## Elastic constant C33 and Young's modulus in a set of crystals of three elements

The table below gives the elastic constant C33 and Young's modulus of 15 crystals of three elements, calculated with PET-MAD-S 1.6 in UPET 0.3.1. Unlike the other columns, the mean atomic mass is taken from the formula rather than from the calculations.

```
crystal,C33 (GPa),Young's modulus (GPa),mean atomic mass (u)
Ca2BiCl (P3m1),45,14,81.1
GePb3C2 (P3m1),105,71,119.7
AlInSe3 (R32),117,73,75.7
TaVN2 (P-6m2),771,569,65.0
Mg5Te3Se2 (R3m),70,40,66.2
TiAl2Rh (P3m1),277,161,51.2
CsRbH2 (R-3m),22,23,55.1
Si3Ge5Pb2 (R3m),113,76,86.2
MgGeO3 (R-3c),146,166,29.0
Al2GaF9 (P-3m1),195,184,24.6
Ti3PtS8 (R-3m),96,74,49.6
GaAlAs2 (P-4m2),102,100,61.6
Ta2CS (P6_3/mmc),327,259,101.5
CaLaSn (P6_3/mmc),64,71,99.2
Ti4SiC3 (P6_3/mmc),346,327,31.9
```

- Of the crystals listed, TaVN2 has the highest Young's modulus, at 569 GPa, and Ca2BiCl the lowest Young's modulus, at 14 GPa.
- On balance, a higher Young's modulus goes with a higher elastic constant C33 in this set.
- One departure from the trend involves GaAlAs2 and AlInSe3. The Young's modulus is 100 GPa for GaAlAs2 and 73 GPa for AlInSe3, whereas the elastic constant C33 is 102 GPa and 117 GPa respectively, so the elastic constant C33 of GaAlAs2 is lower despite its higher Young's modulus.